The following values of outward shift of the neighbours, maximum shift of a host atom and defect formation energy were obtained from PET-OMat-S calculations in UPET for 11 magnesium vacancies.

\begin{tabular}{lrrrrr}
\hline
crystal & crystal structure & defect & mean outward shift of neighbours (Å) & max. shift of a host atom (Å) & defect formation energy (eV) \\
\hline
MgZnO2 & P3m1 & Mg vacancy (site 3 of 3), cell of 35 atoms & 0.295 & 0.44 & 8.00 \\
Mg2Zn3O5 & R3m & Mg vacancy (site 1 of 2), cell of 29 atoms & 0.273 & 0.29 & 8.05 \\
MgSiN2 & I-42d & Mg vacancy, cell of 31 atoms & 0.143 & 0.14 & 5.54 \\
Mg4ZnO5 & R-3m & Mg vacancy (site 1 of 2), cell of 39 atoms & 0.127 & 0.15 & 7.26 \\
MgCd2S3 & P3m1 & Mg vacancy, cell of 23 atoms & 0.104 & 0.18 & 5.54 \\
Mg4Si2GeSnN8 & P1 & Mg vacancy (site 2 of 4), cell of 31 atoms & 0.091 & 0.23 & 6.33 \\
Mg & fcc & Mg vacancy, cell of 35 atoms & -0.019 & 0.02 & 0.75 \\
Mg5Ge & R32 & Mg vacancy (next to 3 Ge and 9 Mg), cell of 23 atoms & -0.050 & 0.33 & 0.41 \\
Mg3Te2Se & I-4m2 & Mg vacancy (next to 4 Te), cell of 29 atoms & -0.237 & 0.26 & 3.76 \\
Mg2SeS & Cm & Mg vacancy (site 6 of 6), cell of 35 atoms & -0.238 & 1.17 & 4.96 \\
Mg2Zn3Te4Se & R3m & Mg vacancy (next to 4 Te), cell of 29 atoms & -0.261 & 0.27 & 3.02 \\
\hline
\end{tabular}

In this set of crystals, the maximum shift of a host atom does not follow the outward shift of the neighbours in any recognizable way. The energies listed are those of neutral defects, with the pure elements as the reservoir for exchanged atoms.